The table lists the minimum direct gap and ionisation energy of 12 films that contain cadmium, all calculated with r2SCAN in VASP.

| crystal | crystal structure | film | minimum direct gap (eV) | ionisation energy (eV) |
|---|---|---|---|---|
| KCdSb(100) | P4/nmm | 4.8 Å | 0.9 | 2.977 |
| BaCd2P2(10-11) | P-3m1 | 6.9 Å | 1.5 | 3.688 |
| CdSiBi2(110) | I-42d | 11.5 Å | 0.5 | 4.420 |
| Cd2PI(11-20) | P3m1 | 8.7 Å | 1.7 | 5.452 |
| Cd2TeSe(110) | Pmn2_1 | 8.0 Å | 1.3 | 5.624 |
| MgZnCd3Te5(11-20) | R3m | 9.0 Å | 2.1 | 5.651 |
| Cd6TeS5(100) | C2 | 6.3 Å | 1.9 | 5.786 |
| CdSe(110) | zinc blende | 6.6 Å | 1.9 | 5.880 |
| CsCdBr3(10-10) | P6_3/mmc | 13.2 Å | 3.7 | 6.083 |
| CdO(001) | P4_2/mnm | 3.6 Å | 1.6 | 6.127 |
| CdHgS2(100) | Pmn2_1 | 6.3 Å | 2.0 | 6.148 |
| CdF2(111) | fluorite | 6.2 Å | 4.2 | 8.595 |

No crystal in the table exceeds the minimum direct gap of CdF2(111), and none falls below that of CdSiBi2(110). In most pairs of crystals, the one with the larger minimum direct gap also has the higher ionisation energy. An exception appears between MgZnCd3Te5(11-20) (minimum direct gap 2.1 eV, ionisation energy 5.651 eV) and CdO(001) (minimum direct gap 1.6 eV, ionisation energy 6.127 eV). The minimum direct gap is larger for MgZnCd3Te5(11-20), but its ionisation energy is lower.